The following table gives calculated volume per atom and density for 12 crystals that contain copper. The calculations used CHGNet 0.3.0 as implemented in the chgnet package. The mean atomic mass is not a calculated result but follows directly from the chemical formula.

| crystal | volume per atom (Å³) | density (g/cm³) | mean atomic mass (u) |
|---|---|---|---|
| CuAuSn2 (Pnnm) | 21.65 | 9.550 | 124.5 |
| Y2CuAu (Heusler) | 22.45 | 8.106 | 109.6 |
| CuRh2Se4 (spinel) | 20.09 | 6.912 | 83.6 |
| Cu5W (P6_322) | 12.62 | 11.002 | 83.6 |
| CeCu2SiGe (I4mm) | 16.99 | 7.191 | 73.6 |
| Cr2CuSe4 (spinel) | 20.20 | 5.678 | 69.1 |
| CdCu2SnS4 (I-4) | 21.69 | 4.656 | 60.8 |
| CsCuCl3 (P6_3/mmc) | 27.87 | 3.608 | 60.6 |
| CaCu5 (P6/mmm) | 15.13 | 6.543 | 59.6 |
| CuSnPF (P4/mmm) | 18.16 | 5.310 | 58.1 |
| ZnCu3S4 (P-43m) | 18.30 | 4.358 | 48.0 |
| Mg6CuSn (Amm2) | 21.30 | 3.198 | 41.0 |

Among the crystals listed, Cu5W has the highest density, at 11.002 g/cm³, and Mg6CuSn the lowest density, at 3.198 g/cm³. Crystals with a higher density generally have a higher mean atomic mass as well. CaCu5 has a higher density than CdCu2SnS4 (6.543 g/cm³ against 4.656 g/cm³), yet its mean atomic mass is lower, at 59.6 u against 60.8 u. Although its atoms are heavier, CdCu2SnS4 is the less dense of the two because they take up more room, with a volume per atom of 21.69 Å³ against 15.13 Å³ for CaCu5. The tendency is also broken by CuSnPF and CsCuCl3, since the higher density belongs to CuSnPF (5.310 g/cm³, against 3.608 g/cm³ for CsCuCl3) while CuSnPF has the lower mean atomic mass (58.1 u, against 60.6 u). The volume per atom of CsCuCl3 is 27.87 Å³, against 18.16 Å³ for CuSnPF. This larger volume explains why CsCuCl3 is the less dense crystal even though its atoms are heavier on average.